The table lists outward shift of the neighbours, gap between filled and empty levels, maximum shift of a host atom and defect formation energy for 11 point defects in crystals that contain oxygen, calculated with PBEsol in the unnamed code.

```
crystal    crystal structure                                                               defect  mean outward shift of neighbours (Å)  gap between filled and empty levels (eV)  max. shift of a host atom (Å)  defect formation energy (eV)
NaHO                  P2_1/m                                          O vacancy, cell of 23 atoms                                 -0.77                                       3.4                            0.8                          3.63
YNbO4                   C2/c                            O vacancy (3-fold site), cell of 23 atoms                                 -0.13                                       0.7                            0.2                          6.20
ZnCdSi2O6                 R3                                  Cd-on-Zn antisite, cell of 40 atoms                                  0.09                                       3.0                            0.1                          0.80
ScNbGe2O8                I-4                    Nb-on-Ge antisite (site 2 of 2), cell of 24 atoms                                  0.09                                       0.0                            0.2                         -2.19
SnO2                    Pbca                                         Sn vacancy, cell of 47 atoms                                  0.11                                       0.0                            0.5                         12.18
La2LuScO6                 Pm                            O vacancy (site 4 of 6), cell of 29 atoms                                  0.15                                       0.4                            0.2                          6.23
CaCO3                   R-3c                                         Ca vacancy, cell of 39 atoms                                  0.15                                       0.0                            0.2                          9.94
Th2CeO6                 Immm                                         Th vacancy, cell of 35 atoms                                  0.15                                       0.0                            0.2                         18.45
Sr2LaRuO6                R-3                                         Sr vacancy, cell of 29 atoms                                  0.19                                       0.0                            0.2                          6.50
TiO2                    Imma  Ti vacancy, +3% biaxial strain in the (100) plane, cell of 29 atoms                                  0.23                                       0.0                            0.5                         15.56
Y2ScAlO6                  R3                            Y vacancy (site 2 of 2), cell of 39 atoms                                  0.31                                       0.0                            0.4                         12.69
```

Of all entries, the Th vacancy in Th2CeO6 has the highest defect formation energy, 18.45 eV, and the Nb-on-Ge antisite in ScNbGe2O8 the lowest, -2.19 eV. In general, where the defect formation energy is higher, the outward shift of the neighbours is larger too. The O vacancy in NaHO and the Nb-on-Ge antisite in ScNbGe2O8 deviate from this tendency. The O vacancy in NaHO has the higher defect formation energy of the two (3.63 eV against -2.19 eV), yet its outward shift of the neighbours is smaller than that of the Nb-on-Ge antisite in ScNbGe2O8 (-0.77 Å against 0.09 Å). The Sn vacancy in SnO2 and the O vacancy in La2LuScO6 also run counter to the tendency. Of the two, the Sn vacancy in SnO2 has the higher defect formation energy (12.18 eV versus 6.23 eV), while its outward shift of the neighbours is smaller (0.11 Å versus 0.15 Å). Conditions: neutral defects. Reference for exchanged atoms: the pure elements.